We calculated the density and volume per atom of 15 crystals with the cubic perovskite structure with LDA, running the calculations in VASP. The table gathers the results. Unlike the other values, the mean atomic mass is simply worked out from the formula of each crystal.

| crystal | density (g/cm³) | volume per atom (Å³) | mean atomic mass (u) |
|---|---|---|---|
| KZnF3 | 4.3 | 12.6 | 32 |
| CsCaF3 | 4.4 | 17.2 | 46 |
| CsSnI3 | 4.7 | 44.3 | 126 |
| NaGeO3 | 4.7 | 10.1 | 29 |
| KGeO3 | 4.9 | 10.8 | 32 |
| CsPbBr3 | 5.0 | 38.8 | 116 |
| NaTiTe3 | 5.1 | 29.7 | 91 |
| SrNbO3 | 6.0 | 12.7 | 46 |
| LaMgO3 | 6.1 | 11.4 | 42 |
| RbTeO3 | 6.4 | 13.6 | 52 |
| LiLaO3 | 6.4 | 10.1 | 39 |
| CsAuF3 | 7.6 | 16.9 | 77 |
| LaCoO3 | 7.9 | 10.3 | 49 |
| PbTiO3 | 8.6 | 11.8 | 61 |
| TiHgO3 | 8.8 | 11.2 | 59 |

Splitting the table helps here. Crystals that contain caesium, 4 in all, average 29.3 Å³ in volume per atom, and the rest average 13.1 Å³. There is a tendency here, though not a strict law. A larger volume per atom generally goes with a higher mean atomic mass. KZnF3 and LaCoO3 run against this tendency. KZnF3 has the larger volume per atom of the two (12.6 Å³ and 10.3 Å³), while its mean atomic mass is lower (32 u and 49 u). The same kind of deviation appears for CsCaF3 and PbTiO3. Although CsCaF3 has the larger volume per atom of the two (17.2 Å³ versus 11.8 Å³), its mean atomic mass is lower: 46 u for CsCaF3 and 61 u for PbTiO3.